Computed formation energy and volume per atom for crystals that contain thulium

What follows are the calculated formation energy and volume per atom of 19 crystals that contain thulium. The method was PBE, and the program was VASP 6.6.1. The calculations did not produce the mean atomic mass. It follows from the formula of each crystal.

```
crystal                formation energy (eV/atom)  mean atomic mass (u)  volume per atom (Å³)
Tm5Mn2In4 (Pbam)                           −0.264                128.53                  23.6
TmMn6Al6 (Immm)                            −0.253                 50.80                  14.4
DyTmFe4Ni6 (Pmmm)                          −0.242                 75.58                  13.9
Tm4CdNi (F-43m)                            −0.321                141.14                  24.6
Tm4MgCo (F-43m)                            −0.160                126.49                  24.9
Tm2MnB2 (Pnma)                             −0.111                 82.88                  16.7
Tm2Ni3B2C4 (Cmmm)                          −0.206                 53.05                   9.6
Er2TmMn13B2 (Cmmm)                         −0.041                 68.85                  13.3
TmCoSn (Pnma)                              −0.484                115.52                  19.8
Tm2Mg13Ni4Pb4 (I-42m)                      −0.062                 74.67                  21.9
TmFe5Ge (Pnma)                             −0.127                 74.40                  13.8
Tm3Ni8Si4 (P6_3mc)                         −0.677                 72.58                  14.0
TmCr4Al8 (I4/mmm)                          −0.211                 45.60                  15.4
Tm3NiB4 (Immm)                             −0.228                 76.09                  14.9
Tm2Ni2Sn (P4/mbm)                          −0.617                114.79                  19.2
Tm2VIr5C2 (P4/mbm)                         −0.201                137.39                  14.2
Ho2TmCo2Ge7 (Amm2)                         −0.584                 93.76                  18.2
TmFe6Co6C6 (R-3m)                           0.046                 48.93                   9.5
Tm4Ni2C5 (Pmm2)                            −0.407                 77.56                  13.6
```

- There is a clear tendency here. The volume per atom is usually larger when the mean atomic mass is higher.
- Tm2VIr5C2 and Tm2Mg13Ni4Pb4 break the pattern. The mean atomic mass of Tm2VIr5C2, 137.39 u, is higher than the 74.67 u of Tm2Mg13Ni4Pb4. Even so, its volume per atom is smaller: 14.2 Å³ against 21.9 Å³.
- Tm4Ni2C5 and TmCr4Al8 also go against the trend. Tm4Ni2C5 has the higher mean atomic mass, at 77.56 u against 45.60 u. Yet its volume per atom of 13.6 Å³ is smaller than the 15.4 Å³ of TmCr4Al8.